**Crystals of space group P4/mmm: Young's modulus, volume per atom, density and elastic constant C13**

Here we turn to 17 crystals of space group P4/mmm. Their Young's modulus, volume per atom, density and elastic constant C13, as calculated with PET-OMat-S in UPET, are listed in the table that follows.

```
crystal     Young's modulus (GPa)  volume per atom (Å³)  density (g/cm³)  C13 (GPa)
Mn3Fe4Pt                    142.6                 11.89             10.2     134.26
GaFe2Co                     161.6                 12.02              8.3     111.78
Cu7Ir                       140.3                 12.22             10.8     146.92
YAlN2                       322.1                 12.22              4.9      97.40
Fe6CuPt                     118.8                 12.31             10.0     129.38
HfTiB2                      138.7                 12.98              7.9      75.51
MnFe2CoPt2                  182.5                 13.47             12.6     156.61
MoTeO6                      319.3                 13.90              4.8       4.54
BaSrHf2O6                   244.5                 14.50              7.8      78.53
Al5PtW2                     199.9                 15.37              9.4      82.22
Cu2AgN                       84.8                 15.76              6.6      32.27
Li5InP                       36.2                 17.80              2.4      19.11
Nb2Cu                        83.5                 18.28              7.6     132.41
NaCuCl2                      37.8                 19.33              3.4      27.82
In4CoPd                      54.1                 21.23              8.1      65.85
MnCuTe2                      52.9                 22.11              7.0      28.95
Y6AlGaC2                    151.3                 23.10              4.7      28.58
```

The table suggests that the density generally follows the elastic constant C13: crystals whose elastic constant C13 is higher mostly have a density that is higher too. YAlN2 is one case that doesn't fit. Its elastic constant C13 of 97.40 GPa is higher than the 65.85 GPa of In4CoPd. Its density of 4.9 g/cm³ is lower than the 8.1 g/cm³ of In4CoPd. A further exception appears when we compare Nb2Cu with Al5PtW2. Although Nb2Cu has a higher elastic constant C13 than Al5PtW2, 132.41 GPa as opposed to 82.22 GPa, its density is lower, at 7.6 g/cm³ compared with 9.4 g/cm³. In the table, MnFe2CoPt2 has the highest elastic constant C13 and MoTeO6 the lowest, with values of 156.61 GPa and 4.54 GPa respectively.

Calculations of this kind do not tell us whether all of these crystals can actually be made, and some of them exist only on paper.